The table lists the densities of states near the Fermi level of 9 crystals that contain tungsten, calculated with PBE in GPAW. All structures were relaxed with PBE+D3(BJ) before these calculations. The formula alone fixes the mean atomic mass, so it is not a calculated result.

| crystal | structure | DOS within 0.2 eV of the Fermi level (states/eV per atom) | mean atomic mass (u) |
|---|---|---|---|
| WMoS4 | P2/m | 0.345 | 68.0 |
| WMoP2I2 | P-6m2 | 0.660 | 99.3 |
| ZrWTe2S2 | P-6m2 | 0.520 | 99.1 |
| TaWS4 | P-6m2 | 0.386 | 82.2 |
| NbWSe2S2 | P-6m2 | 0.472 | 83.1 |
| TiWSeS3 | P3m1 | 0.235 | 67.8 |
| NbWS4 | Cm | 0.447 | 67.5 |
| WAsBr | P-6m2 | 0.746 | 112.9 |
| ReWS4 | Pm | 0.447 | 83.0 |

The density of states near the Fermi level peaks at 0.746 states/eV per atom for WAsBr and bottoms out at 0.235 states/eV per atom for TiWSeS3. Crystals with a higher mean atomic mass mostly have a higher density of states near the Fermi level as well. Compare WMoS4 with NbWS4: WMoS4 has the higher mean atomic mass (68.0 u versus 67.5 u) but the lower density of states near the Fermi level (0.345 states/eV per atom versus 0.447 states/eV per atom). Nearly equal mean atomic masses, 67.8 u for TiWSeS3 and 67.5 u for NbWS4, come with densities of states near the Fermi level that differ clearly, 0.235 states/eV per atom and 0.447 states/eV per atom.